### Computed formation energy and minimum direct gap across crystals that contain oxygen

For 9 crystals that contain oxygen, the formation energy and minimum direct gap shown below come from calculations with HSE06, run in VASP. Unlike the other columns, the mean atomic mass needs no calculation, since the formula alone fixes it.

```json
[
  {"crystal": "Ba4SrO5", "structure": "I4/m", "mean atomic mass (u)": 71.69, "formation energy (eV/atom)": -2.6355, "minimum direct gap (eV)": 3.5},
  {"crystal": "MgNiO3", "structure": "R-3", "mean atomic mass (u)": 26.20, "formation energy (eV/atom)": -1.5753, "minimum direct gap (eV)": 3.2},
  {"crystal": "LaNbO4", "structure": "C2/c", "mean atomic mass (u)": 49.30, "formation energy (eV/atom)": -3.3423, "minimum direct gap (eV)": 5.5},
  {"crystal": "LaZnPO", "structure": "P4/nmm", "mean atomic mass (u)": 62.82, "formation energy (eV/atom)": -2.0346, "minimum direct gap (eV)": 1.5},
  {"crystal": "Nb2MoO8", "structure": "Cmm2", "mean atomic mass (u)": 37.25, "formation energy (eV/atom)": -2.4790, "minimum direct gap (eV)": 3.1},
  {"crystal": "GeSiO3", "structure": "cubic perovskite", "mean atomic mass (u)": 29.74, "formation energy (eV/atom)": -1.7273, "minimum direct gap (eV)": 3.5},
  {"crystal": "VAgO3", "structure": "R-3", "mean atomic mass (u)": 41.36, "formation energy (eV/atom)": -1.7158, "minimum direct gap (eV)": 2.9},
  {"crystal": "Sc2CuAgO4", "structure": "P-6m2", "mean atomic mass (u)": 40.67, "formation energy (eV/atom)": -2.5063, "minimum direct gap (eV)": 3.6},
  {"crystal": "YVO4", "structure": "I4_1/a", "mean atomic mass (u)": 33.97, "formation energy (eV/atom)": -3.1635, "minimum direct gap (eV)": 4.5}
]
```

As a rule, the formation energy falls as the minimum direct gap rises in this table. The tendency has exceptions, among them MgNiO3 and LaZnPO. Although the minimum direct gap of MgNiO3 is larger, at 3.2 eV against 1.5 eV, its formation energy is higher: -1.5753 eV/atom against -2.0346 eV/atom. GeSiO3 and Nb2MoO8 break the pattern too: GeSiO3 has the larger minimum direct gap of the two (3.5 eV against 3.1 eV), yet its formation energy of -1.7273 eV/atom is higher than the -2.4790 eV/atom of Nb2MoO8. LaNbO4 tops the list for minimum direct gap with 5.5 eV, while LaZnPO comes last with 1.5 eV.